The table gives the mean nearest-neighbour distance, minimum direct gap and formation energy of 10 crystals of space group Imm2, all of which I computed at the PBEsol level using VASP.

\begin{tabular}{lrrr}
\hline
crystal & mean nearest-neighbour distance (Å) & minimum direct gap (eV) & formation energy (eV/atom) \\
\hline
AlGa4In2As7 & 2.50 & 0.2 & -0.28 \\
Al2In3Sb5 & 2.72 & 0.3 & -0.08 \\
YSc3AlN5 & 2.18 & 0.7 & -1.77 \\
GaB2As3 & 2.13 & 0.7 & -0.01 \\
YGa3InN5 & 2.14 & 0.8 & -0.37 \\
Al2In3As2P3 & 2.47 & 0.9 & -0.31 \\
Mg2HgSeS2 & 2.48 & 1.3 & -0.96 \\
MgZn3O4 & 1.98 & 1.5 & -1.76 \\
Al2Se2S & 2.29 & 2.1 & -0.88 \\
Zn2SiH2O5 & 1.47 & 3.4 & -1.79 \\
\hline
\end{tabular}

In terms of formation energy, GaB2As3 (−0.01 eV/atom) and Zn2SiH2O5 (−1.79 eV/atom) mark the two ends of the set. I observe a tendency for the formation energy to decrease as the minimum direct gap increases, with some exceptions. Compare Al2Se2S and YSc3AlN5. The minimum direct gap of Al2Se2S is larger (2.1 eV against 0.7 eV), but its formation energy is higher (−0.88 eV/atom against −1.77 eV/atom), contrary to the tendency.